For 8 point defects in crystals that contain potassium, the maximum atomic spin moment and maximum gap near the Fermi level were calculated with LDA, using SIESTA. The table collects the results. All calculations start from structures that had been relaxed with r2SCAN.

```
crystal  crystal structure                                      defect  max. spin moment of an atom (μB)  max. gap near the Fermi level (eV)
KH               rock salt                 H vacancy, cell of 31 atoms                              0.12                                2.20
K3I2Cl               P-3m1                   S-doped, cell of 24 atoms                              0.86                                3.17
RbKIBr              P4/mmm                  Te-doped, cell of 32 atoms                              0.78                                2.95
K2Te          antifluorite                  Sb-doped, cell of 24 atoms                              0.72                                1.19
KFeCl4              P2_1/c            O interstitial, cell of 25 atoms                              3.77                                0.71
K5SnAs3             P2_1/c  As vacancy (6-fold site), cell of 35 atoms                              0.15                                0.29
K3NbO8               I-42m                                    16.7% Ca                              0.36                                2.63
KNiF3     cubic perovskite                  Tl-doped, cell of 30 atoms                              1.43                                0.84
```

The maximum gap near the Fermi level ranges from 0.29 eV for the As vacancy in K5SnAs3 to 3.17 eV for S-doped K3I2Cl. Knowing the maximum gap near the Fermi level of a crystal here says little about its maximum atomic spin moment.